# Band gaps of crystals that contain bromine

This table gives band gaps for 12 crystals that contain bromine. They were computed in GPAW at the rSCAN level. The crystal structures were relaxed beforehand with PBE. Unlike the other columns, the mean atomic mass follows directly from each formula.

```
crystal,structure,mean atomic mass (u),band gap (eV)
MgCuAsBr,P4/mmm,60.7,0.000
NaSnIBr2,P4/mmm,85.7,0.328
GaCuAsBr,I2_12_12_1,72.0,0.360
CuAg2Br2Cl,P3m1,79.1,0.466
CsSnBr3,cubic perovskite,98.3,0.817
Li2CuBr2Cl,P3m1,45.4,2.308
Tl2BrCl,P4mm,131.0,2.382
Tl3Br2Cl,P-6m2,134.7,2.428
CsRb3H2Br2,I4/mmm,68.9,3.158
Rb2BrCl,P4mm,71.6,4.699
CsRb3Br2F2,I4/mmm,73.4,4.732
CsRb3Br2Cl2,I4/mmm,77.5,4.968
```

The largest band gap in the table belongs to CsRb3Br2Cl2, at 4.968 eV, and the smallest to MgCuAsBr, at 0.000 eV. Within this table, the band gap does not follow the mean atomic mass in any clear way. GaCuAsBr and Rb2BrCl show that a similar mean atomic mass need not mean a similar band gap. The mean atomic masses are 72.0 u and 71.6 u, the band gaps 0.360 eV and 4.699 eV. Of the crystals, 4 contain rubidium. Their mean band gap is 4.389 eV, compared with 1.136 eV for the remainder.